Calculations with PET-OMat-S+D3(BJ), run in UPET, supply the density and mean nearest-neighbour distance of the 15 crystals of space group Pmn2_1 that contain oxygen in the table. The mean atomic mass does not come from the calculations but follows directly from the formula.

```
crystal,density (g/cm³),mean nearest-neighbour distance (Å),mean atomic mass (u)
PbO,9.73,2.2515,111.6
GeSnO4,6.44,1.9533,42.6
SnO,6.19,2.1477,67.4
InHO2,6.00,1.4392,37.0
GaHO2,5.28,1.3881,25.7
SiGeO4,5.23,1.8188,27.5
TiGeO4,5.08,1.9168,30.7
Li3TaO4,4.97,1.8954,33.2
VAsO5,3.69,1.7242,29.4
AlHO2,3.50,1.3640,15.0
ScHO2,3.42,1.4297,19.5
Ca2SeSO6,3.36,1.7794,28.7
ZrTiO4,2.94,1.8959,33.8
Li3VO4,2.69,1.8175,17.0
Li3PO4,2.54,1.6901,14.5
```

On the whole, the mean atomic mass grows with the mean nearest-neighbour distance: where the mean nearest-neighbour distance is larger, the mean atomic mass is mostly higher too. Compare SiGeO4 with InHO2: the mean nearest-neighbour distance of SiGeO4, 1.8188 Å, exceeds that of InHO2, 1.4392 Å, yet the mean atomic mass of SiGeO4, 27.5 u, is lower than the 37.0 u of InHO2.